The table below gives calculated minimum direct gap, electron affinity and ionisation energy for 11 films that contain oxygen, obtained with PBEsol+D3 as implemented in SIESTA. The crystal structures had been relaxed beforehand with PBE, not with the method used for these calculations.

| crystal | crystal structure | film | minimum direct gap (eV) | electron affinity (eV) | ionisation energy (eV) |
|---|---|---|---|---|---|
| InCuO2(11-20) | P6_3/mmc | 6.7 Å | 0.320 | 4.49 | 4.788 |
| Cd2SiO4(010) | Pbam | 9.7 Å | 0.496 | 4.73 | 5.231 |
| MgZnO2(11-20) | P3m1 | 4.9 Å | 2.250 | 3.14 | 5.392 |
| Mg2ZnCdO4(11-20) | P3m1 | 6.7 Å | 1.633 | 3.88 | 5.505 |
| ZnCdO2(11-20) | R3m | 6.9 Å | 1.030 | 4.54 | 5.570 |
| Zn2CdO3(11-20) | P3m1 | 6.7 Å | 1.151 | 4.69 | 5.839 |
| ZnO(10-10) | wurtzite | 11.4 Å | 1.083 | 4.80 | 5.886 |
| LaAlO3(100) | I4/mcm | 8.1 Å | 3.783 | 2.38 | 6.114 |
| Mg2SnO4(100) | Pbam | 5.2 Å | 2.202 | 4.47 | 6.537 |
| Al2O3(100) | C2/m | 11.6 Å | 4.241 | 2.92 | 7.060 |
| GeSnO4(001) | I4_1/a | 8.2 Å | 1.057 | 6.76 | 7.716 |

The largest electron affinity in the table belongs to GeSnO4(001) (6.76 eV), and the smallest to LaAlO3(100) (2.38 eV). In most cases, the entries with a larger electron affinity are those with a smaller minimum direct gap. The trend does not hold for ZnO(10-10) and InCuO2(11-20). Although ZnO(10-10) has the larger electron affinity of the two (4.80 eV versus 4.49 eV), its minimum direct gap of 1.083 eV is larger than that of InCuO2(11-20) (0.320 eV). For InCuO2(11-20) and Mg2SnO4(100), the electron affinity is much the same, 4.49 eV as against 4.47 eV. The minimum direct gap is not: 0.320 eV for InCuO2(11-20) and 2.202 eV for Mg2SnO4(100).